**Table of volume per atom, effective electron mass, band gap and density, crystals of three elements**

Below are 7 crystals of three elements. For each, volume per atom, effective electron mass, band gap and density were calculated with PBE, using GPAW 26.7.0.

\begin{tabular}{lrrrrr}
\hline
crystal & structure & volume per atom (Å³) & electron mass (mₑ) & band gap (eV) & density (g/cm³) \\
\hline
Al2GaN3 & P3m1 & 11.208 & 0.2 & 2.75 & 4.1 \\
HfTiO4 & Pnc2 & 11.614 & 2.0 & 3.12 & 6.9 \\
Ta2ZnO6 & P4\_2/mnm & 11.840 & 1.0 & 2.87 & 8.2 \\
ZrPtGe & half-Heusler & 19.822 & 1.1 & 1.17 & 10.0 \\
AlGaS3 & Cc & 22.700 & 0.3 & 2.08 & 2.8 \\
NaAuCl2 & P3m1 & 28.257 & 0.1 & 0.30 & 4.3 \\
CaIn2Se4 & I-42m & 32.918 & 0.2 & 1.05 & 4.2 \\
\hline
\end{tabular}

The band gap is largest for HfTiO4 (3.12 eV) and smallest for NaAuCl2 (0.30 eV). Crystals with a larger band gap mostly have a smaller volume per atom. HfTiO4 and Al2GaN3 break the trend. The band gap is larger for HfTiO4 (3.12 eV) than for Al2GaN3 (2.75 eV). The volume per atom is larger for HfTiO4 (11.614 Å³) than for Al2GaN3 (11.208 Å³).